## Crystals of space group P6_3mc that contain silicon: calculated band gaps

Using FLEUR with PBE, we computed the band gaps of 6 crystals of space group P6_3mc that contain silicon, and the table reports the results. Relaxation of the crystal structures had been carried out earlier, with PBEsol. Unlike the other columns, the mean atomic mass is fixed by the formula and was not calculated.

```
crystal   mean atomic mass (u)  band gap (eV)
TiSiC2                    25.0           1.00
ZrSiC2                    35.8           0.85
NbSiC2                    36.3           0.00
TaSiC2                    58.3           0.00
SiGe3                     61.5           0.23
MgScPtSi                  73.1           0.00
```

As a rule, though not without exceptions, the crystals with the higher mean atomic masses show the smaller band gaps. SiGe3 runs against this trend. Its mean atomic mass is higher than that of NbSiC2 (61.5 u against 36.3 u), yet its band gap is larger (0.23 eV against 0.00 eV). With almost equal mean atomic masses (35.8 u for ZrSiC2, 36.3 u for NbSiC2), the two crystals still differ distinctly in band gap: 0.85 eV against 0.00 eV.